Survey of formation energies in crystals of space group P2_13 that contain germanium

Using GPAW 26.7.0 with r2SCAN, we computed the formation energies for a set of 6 crystals of space group P2_13 that contain germanium, listed in the table that follows. The mean atomic mass listed for each crystal is fixed by its formula and is not an outcome of the calculations.

| crystal | formation energy (eV/atom) | mean atomic mass (u) |
|---|---|---|
| CoGe | -0.047 | 66 |
| MoGe | -0.102 | 84 |
| RuGe | -0.286 | 87 |
| RhGe | -0.500 | 88 |
| BaPtGe | -1.007 | 135 |
| WGeO4 | -1.905 | 53 |

CoGe stands out with the highest formation energy in the table (-0.047 eV/atom), and WGeO4 has the lowest formation energy (-1.905 eV/atom). Sorting by mean atomic mass leaves the formation energy without a clear pattern.